The table lists the density of states near the Fermi level and work function of 19 films with (010) faces that contain silicon, as calculated with PBEsol in VASP 6.6.1. Before these calculations, the structures were relaxed with PBE.

| crystal | crystal structure | film | DOS within 0.2 eV of the Fermi level (states/eV per atom) | work function (eV) |
|---|---|---|---|---|
| YVSi2(010) | Pmc2_1 | 10.8 Å | 0.867 | 3.20 |
| Zr2SiGe(010) | P2_1/m | 7.7 Å | 0.516 | 3.60 |
| HfTiSi2(010) | P2_1/m | 7.4 Å | 0.618 | 3.82 |
| Ti2SiGe(010) | C2/m | 7.3 Å | 0.889 | 4.17 |
| TiSi(010) | Pnma | 5.5 Å | 0.617 | 4.20 |
| La2Ni2SiC3(010) | – | 9 Å, Si at the surface | 0.600 | 4.24 |
| WSiGe(010) | Cmcm | 12.1 Å | 0.527 | 4.36 |
| Ni2SiGe(010) | Pmc2_1 | 17.3 Å | 0.440 | 4.41 |
| WMo3Si8(010) | Immm | 7.9 Å | 0.501 | 4.48 |
| TiVSi4(010) | Amm2 | 8.7 Å | 0.594 | 4.49 |
| SiGeC(010) | C2/m | 6.9 Å | 0.261 | 4.50 |
| HfTiSi4(010) | Amm2 | 5.4 Å | 0.829 | 4.55 |
| MoSiGe(010) | P2_1/m | 6.8 Å | 0.373 | 4.64 |
| TiSi2(010) | Fddd | 10.3 Å | 0.547 | 4.68 |
| NiPtSi2(010) | Pmc2_1 | 11.7 Å | 0.506 | 4.79 |
| Si3Ge4Sn2C(010) | Imm2 | 6.0 Å | 0.405 | 4.82 |
| PdPtSi2(010) | Pmc2_1 | 12.1 Å | 0.482 | 4.85 |
| CoAuSi2(010) | Pmn2_1 | 11.0 Å | 0.353 | 4.86 |
| W3Si5Ge(010) | Imm2 | 19.5 Å | 0.364 | 4.97 |

In general, the density of states near the Fermi level is lower where the work function is larger. An exception is seen for HfTiSi4(010) and Zr2SiGe(010): HfTiSi4(010) has the larger work function of the two (4.55 eV against 3.60 eV), yet its density of states near the Fermi level is higher (0.829 states/eV per atom against 0.516 states/eV per atom). A similar work function, 4.17 eV for Ti2SiGe(010) and 4.24 eV for La2Ni2SiC3(010), is accompanied by a clearly different density of states near the Fermi level: 0.889 states/eV per atom and 0.600 states/eV per atom respectively. The work function ranges from 3.20 eV for YVSi2(010) to 4.97 eV for W3Si5Ge(010).